**Crystals of three elements, calculated maximum atomic spin moment and band gap**

The maximum atomic spin moment and band gap of 6 crystals of three elements in this table come from PBE calculations in GPAW. The crystal structures were relaxed beforehand with rVV10. The mean atomic mass follows directly from the composition and was not calculated.

| crystal | structure | max. spin moment of an atom (μB) | mean atomic mass (u) | band gap (eV) |
|---|---|---|---|---|
| FeClO | P2/c | 3.6 | 35.76 | 0.3 |
| CrSiTe3 | R-3 | 2.9 | 92.58 | 0.6 |
| CrSBr | Pmmn | 2.8 | 54.65 | 0.3 |
| ReMoTe4 | P-6m2 | 0.5 | 132.09 | 0.0 |
| CoSBr | Pmmn | 0.0 | 56.97 | 0.0 |
| Re2SeS3 | P3m1 | 0.0 | 91.26 | 0.0 |

A larger band gap is mostly found in crystals whose maximum atomic spin moment is larger. FeClO does not fit this trend. Its maximum atomic spin moment is larger than that of CrSiTe3 (3.6 μB against 2.9 μB), yet its band gap is smaller (0.3 eV against 0.6 eV).